Values of Fermi velocities calculated for crystals that contain tellurium

The Fermi velocities reported here for 18 crystals that contain tellurium are calculated values. They were obtained with SIESTA 5.4.2, using PBE. The structures used here were obtained from a previous relaxation with PBEsol. Unlike the other columns, the mean atomic mass is not obtained from the calculations but from the formula of each crystal.

```
crystal	structure	mean atomic mass (u)	mean Fermi velocity (×10⁵ m/s)
CdFeTeSe	R3m	93.71	1.15
FeNiTe2	P-3m1	92.43	2.91
TaVTe2	R-3m	121.77	3.10
CrCdTeSe	R3m	92.74	3.13
CdSiTeC	P3m1	70.03	3.28
TiBeTeC	R3m	49.12	3.40
CoCuTeSe	R3m	82.26	3.55
FeCuTeSe	R3m	81.49	3.56
CdNiTeSe	R3m	94.42	3.58
MnFeTe2	P-3m1	91.50	3.65
CrFeTe2	P-3m1	90.76	3.77
Ta2GeTe	Imm2	140.53	3.77
Nb2TeC	Imm2	81.36	4.34
NiTe	NiAs type	93.15	4.83
NiCuTeSe	R3m	82.20	5.33
PdPtTe2	P-3m1	139.18	5.74
PdTeSe	P3m1	104.33	6.42
MnCuTeSe	R3m	81.26	7.35
```

The Fermi velocity is highest for MnCuTeSe (7.35 ×10⁵ m/s) and lowest for CdFeTeSe (1.15 ×10⁵ m/s). A systematic dependence of the Fermi velocity on the mean atomic mass cannot be identified from these data. A mean Fermi velocity of 2.79 ×10⁵ m/s is obtained for the 4 crystals that contain cadmium, compared with 4.41 ×10⁵ m/s for the rest. Whether every one of these crystals can be synthesised cannot be determined from such calculations, and some are known only as hypothetical structures.